# Calculated values: surface energy and mean nearest-neighbour distance of films with (100) faces

This table gives calculated surface energy and mean nearest-neighbour distance for 10 films with (100) faces. The calculations used rigid-ion Morse and were run in LAMMPS 22 Jul 2025.

| crystal | crystal structure | film | surface energy (J/m²) | mean nearest-neighbour distance (Å) |
|---|---|---|---|---|
| CaTiO3(100) | Pnma | 10.9 Å | 1.690 | 1.98 |
| Li2GeO3(100) | Cmc2_1 | 4.8 Å | 0.724 | 1.77 |
| ZnO(100) | P4_2/mnm | 11.1 Å | 0.955 | 1.92 |
| SrZrO3(100) | Pnma | 11.8 Å | 1.879 | 2.16 |
| SnO2(100) | P4_2/mnm | 4.8 Å | 2.168 | 1.97 |
| Mg3ZnO4(100) | I4/mmm | 6.4 Å | 1.083 | 2.10 |
| GdScO3(100) | Pnma | 11.5 Å | 1.432 | 2.12 |
| MgO(100) | P4_2/mnm | 5.6 Å | 0.912 | 1.88 |
| SnSiO4(100) | Pmn2_1 | 7.5 Å | 1.939 | 1.74 |
| SiGeO4(100) | C2/m | 13.1 Å | 1.458 | 1.76 |

Within this set, the mean nearest-neighbour distance does not follow the surface energy in any recognizable way. Values of the surface energy extend from 2.168 J/m² in the case of SnO2(100) to 0.724 J/m² in the case of Li2GeO3(100).